**Computed shear modulus and lattice parameter a of selected crystals of space group Pm-3n**

Table contents: shear modulus and lattice parameter a of 14 crystals of space group Pm-3n, from PET-OMAD-S calculations performed with UPET 0.3.1.

| crystal | shear modulus (GPa) | a (Å) |
|---|---|---|
| Cr3Si | 157 | 4.465 |
| V3Si | 86 | 4.644 |
| V3Ir | 111 | 4.727 |
| Mo3Si | 137 | 4.860 |
| V3Sn | 42 | 4.898 |
| AlMo3 | 133 | 4.919 |
| W | 133 | 5.034 |
| Ta3Ge | 80 | 5.113 |
| Ta3Al | 66 | 5.148 |
| Ta3Au | 68 | 5.176 |
| Ta3Sb | 91 | 5.239 |
| Ta3Pb | 42 | 5.303 |
| Hf3Ge | 50 | 5.377 |
| MgO | 31 | 5.595 |

The shear modulus ranges from 31 GPa for MgO to 157 GPa for Cr3Si. In most cases the shear modulus is lower where the lattice parameter a is larger. For Ta3Sb and V3Sn the trend does not hold: Ta3Sb has the larger lattice parameter a (5.239 Å, 4.898 Å for V3Sn), and its shear modulus of 91 GPa is higher than the 42 GPa of V3Sn.